Listed are 7 crystals of space group Cmce with their volume per atom and band gap, as calculated in GPAW with PBE.

| crystal | volume per atom (Å³) | band gap (eV) |
|---|---|---|
| Ga | 20.54 | 0.000 |
| SnBi | 30.11 | 0.000 |
| Bi | 32.40 | 0.000 |
| Na2LiGaAs2 | 21.32 | 0.674 |
| Ba3AlAs3 | 33.47 | 0.674 |
| K2SnTe3 | 37.79 | 0.981 |
| MgHfO3 | 12.39 | 3.276 |

Across these crystals, the band gap showed no clear dependence on the volume per atom. In volume per atom, the table spanned 12.39 Å³ (MgHfO3) to 37.79 Å³ (K2SnTe3).